The table lists the maximum gap near the Fermi level, outward shift of the neighbours and maximum shift of a host atom of 9 selenium vacancies in crystals that contain selenium. All values were calculated with PBEsol in GPAW 26.7.0.

```json
[
  {"crystal": "Pb2SeS", "crystal structure": "R-3m", "defect": "Se vacancy, cell of 27 atoms", "max. gap near the Fermi level (eV)": 0.358, "mean outward shift of neighbours (Å)": -0.1, "max. shift of a host atom (Å)": 0.094},
  {"crystal": "BiSb3Te2Se4", "crystal structure": "–", "defect": "Se vacancy (site 2 of 4), sheet, cell of 19 atoms", "max. gap near the Fermi level (eV)": 0.467, "mean outward shift of neighbours (Å)": 0.0, "max. shift of a host atom (Å)": 0.114},
  {"crystal": "BiSbTeSe2", "crystal structure": "–", "defect": "Se vacancy (next to 2 Bi and 1 Sb), sheet, cell of 19 atoms", "max. gap near the Fermi level (eV)": 0.387, "mean outward shift of neighbours (Å)": -0.1, "max. shift of a host atom (Å)": 0.167},
  {"crystal": "Ga8Se7S", "crystal structure": "–", "defect": "Se vacancy (site 1 of 3), sheet, cell of 31 atoms", "max. gap near the Fermi level (eV)": 0.941, "mean outward shift of neighbours (Å)": -0.1, "max. shift of a host atom (Å)": 0.524},
  {"crystal": "Ga2Se3", "crystal structure": "Cc", "defect": "Se vacancy (site 2 of 3), cell of 29 atoms", "max. gap near the Fermi level (eV)": 1.209, "mean outward shift of neighbours (Å)": -0.4, "max. shift of a host atom (Å)": 0.547},
  {"crystal": "Ge2SeS", "crystal structure": "–", "defect": "Se vacancy, sheet, cell of 31 atoms", "max. gap near the Fermi level (eV)": 0.814, "mean outward shift of neighbours (Å)": -0.4, "max. shift of a host atom (Å)": 0.613},
  {"crystal": "ZnSe", "crystal structure": "wurtzite", "defect": "Se vacancy, cell of 35 atoms", "max. gap near the Fermi level (eV)": 1.502, "mean outward shift of neighbours (Å)": -0.3, "max. shift of a host atom (Å)": 0.736},
  {"crystal": "SrSe2", "crystal structure": "I4/mcm", "defect": "Se vacancy, cell of 23 atoms", "max. gap near the Fermi level (eV)": 0.451, "mean outward shift of neighbours (Å)": -1.2, "max. shift of a host atom (Å)": 1.156},
  {"crystal": "AlHSe2", "crystal structure": "Pnma", "defect": "Se vacancy (3-fold site), cell of 31 atoms", "max. gap near the Fermi level (eV)": 2.155, "mean outward shift of neighbours (Å)": -1.7, "max. shift of a host atom (Å)": 1.984}
]
```

The largest maximum gap near the Fermi level in the table belonged to the Se vacancy in AlHSe2 (2.155 eV), the smallest to the Se vacancy in Pb2SeS (0.358 eV). Where the maximum gap near the Fermi level was larger, the maximum shift of a host atom was mostly larger too. An example that did not follow was the Se vacancy in Ga8Se7S against the Se vacancy in SrSe2. The maximum gap near the Fermi level was 0.941 eV for the Se vacancy in Ga8Se7S and 0.451 eV for the Se vacancy in SrSe2, yet the maximum shift of a host atom of the Se vacancy in Ga8Se7S (0.524 Å) was smaller than that of the Se vacancy in SrSe2 (1.156 Å).